**Calculated change in volume per atom and density of states near the Fermi level for ruthenium-doped crystals**

For 10 ruthenium-doped crystals, change in volume per atom and density of states near the Fermi level were calculated with PBE in the unnamed plane-wave code and are given in the table.

| crystal | crystal structure | defect | change in volume (%) | DOS within 0.4 eV of the Fermi level (states/eV per atom) |
|---|---|---|---|---|
| TiNbCo4 | F-43m | Ru-doped, cell of 24 atoms | 1.6 | 1.51 |
| Fe | I4/mmm | Ru-doped, cell of 32 atoms | 1.2 | 1.26 |
| ScFeGe | P-62m | Ru-doped, cell of 27 atoms | 0.8 | 0.87 |
| LaCu2Ge2 | I4/mmm | Ru-doped, cell of 25 atoms | 0.6 | 0.37 |
| FePd | R-3m | Ru-doped, cell of 32 atoms | 0.5 | 1.01 |
| Ti2MnFe | P4/mmm | Ru-doped, +1.5% biaxial strain in the (001) plane, cell of 32 atoms | 0.5 | 0.73 |
| Os | hcp | Ru-doped, cell of 36 atoms | -0.1 | 0.61 |
| TaWN2 | Pmm2 | Ru-doped, cell of 24 atoms | -0.1 | 0.38 |
| TaNbC2 | P-6m2 | Ru-doped, cell of 36 atoms | -0.6 | 0.42 |
| GaMo4S8 | F-43m | Ru-doped, cell of 26 atoms | -0.9 | 0.26 |

The largest change in volume per atom was found for Ru-doped TiNbCo4, at 1.6 %. The smallest change in volume per atom was that of Ru-doped GaMo4S8, at -0.9 %. On the whole, a higher density of states near the Fermi level went with a larger change in volume per atom in this table.

Against this tendency, Ru-doped Os had a higher density of states near the Fermi level than Ru-doped LaCu2Ge2 (0.61 states/eV per atom and 0.37 states/eV per atom) but a smaller change in volume per atom (-0.1 % and 0.6 %). Averaged over the 4 crystals that contain iron, the change in volume per atom was 0.8 %. For the rest it was 0.1 %.